The following table summarizes calculated distance to the site's neighbours and change in volume per atom for 17 point defects in crystals that contain zinc. The calculations employed PET-OMat-S as implemented in UPET.

| crystal | crystal structure | defect | mean distance to neighbours (Å) | change in volume (%) |
|---|---|---|---|---|
| MgZnSe2 | P4/mmm | Te-doped, cell of 32 atoms | 2.842 | 2.0 |
| MgZn2Cd3Te6 | P3m1 | Bi-doped, cell of 36 atoms | 2.818 | 0.5 |
| LiZnSb | P4/nmm | 25% Ge, +0.5% biaxial strain in the (100) plane | 2.812 | −4.2 |
| MgZn4Se4S | R3m | Bi-doped, cell of 30 atoms | 2.801 | 3.3 |
| MgZnCd2Te4 | I-4 | 6.25% Bi | 2.800 | 0.7 |
| Zn2Al5 | C2/m | Ni-doped, cell of 35 atoms | 2.755 | −1.7 |
| ZnS | P6_3mc | 5.56% Br | 2.694 | 1.7 |
| ZnCdSeS | P3m1 | Li-doped, cell of 36 atoms | 2.580 | 0.5 |
| ZnCdSe2 | P3m1 | As-doped, cell of 36 atoms | 2.518 | 0.2 |
| Zn2CdO3 | P6_3mc | Cl-doped, cell of 36 atoms | 2.490 | 3.3 |
| ZnSnP2 | I-42d | Ge-doped, cell of 40 atoms | 2.383 | −1.2 |
| MgZn3O4 | Pmm2 | P-doped, cell of 32 atoms | 2.303 | 3.7 |
| ZnWO4 | P2/c | Nb-doped, cell of 24 atoms | 2.050 | 0.5 |
| MgZn5O6 | C222 | Cu-doped, cell of 24 atoms | 2.005 | −0.4 |
| Cu2ZnSnS4 | I-4 | C-doped, cell of 32 atoms | 2.000 | −2.6 |
| ZnO | wurtzite | 5.56% N | 1.946 | 0.1 |
| Zn4SiGeO8 | P3m1 | F-doped, cell of 28 atoms | 1.672 | 3.4 |

Of all entries, Te-doped MgZnSe2 shows the largest distance to the site's neighbours, 2.842 Å, whereas the distance to the site's neighbours of F-doped Zn4SiGeO8, 1.672 Å, is the smallest. The distance to the site's neighbours and the change in volume per atom do not appear to be correlated in any systematic way for these crystals. Bi-doped MgZn2Cd3Te6 and LiZnSb with 25% Ge are almost identical in distance to the site's neighbours, with 2.818 Å and 2.812 Å, but differ markedly in change in volume per atom: 0.5 % against −4.2 %.